### Formation energy, volume per atom and density for a set of crystals that contain copper

For 9 crystals that contain copper, we calculated the formation energy, volume per atom and density using SevenNet-l3i5 as implemented in SevenNet, and the results are collected here. The mean atomic mass is not a calculated result but follows directly from the formula.

| crystal | mean atomic mass (u) | formation energy (eV/atom) | volume per atom (Å³) | density (g/cm³) |
|---|---|---|---|---|
| InCuO2 (R3m) | 52.6 | -0.882 | 14.265 | 6.122 |
| CuSbF4 (Cmmm) | 43.5 | -1.803 | 15.523 | 4.659 |
| CuAuO2 (R-3m) | 73.1 | -0.055 | 14.499 | 8.375 |
| InCuSn (P3m1) | 99.0 | 0.113 | 22.405 | 7.339 |
| CuS (P6_3mc) | 47.8 | -0.187 | 17.634 | 4.502 |
| TiCu7 (P-6m2) | 61.6 | 0.014 | 12.409 | 8.241 |
| CuSbTeSe (P3m1) | 98.0 | -0.085 | 27.095 | 6.004 |
| Ti4Cu3O12 (Im-3) | 30.2 | -2.041 | 10.616 | 4.726 |
| HfIn2Cu2SnO8 (Imm2) | 55.9 | -1.532 | 13.239 | 7.005 |

- Crystals with a higher formation energy tend to have a higher mean atomic mass as well.
- For CuS and HfIn2Cu2SnO8 the pattern is reversed: CuS leads in formation energy (-0.187 eV/atom against -1.532 eV/atom), yet its mean atomic mass is lower (47.8 u against 55.9 u).
- Among these crystals, InCuSn has the highest formation energy (0.113 eV/atom) and Ti4Cu3O12 the lowest (-2.041 eV/atom).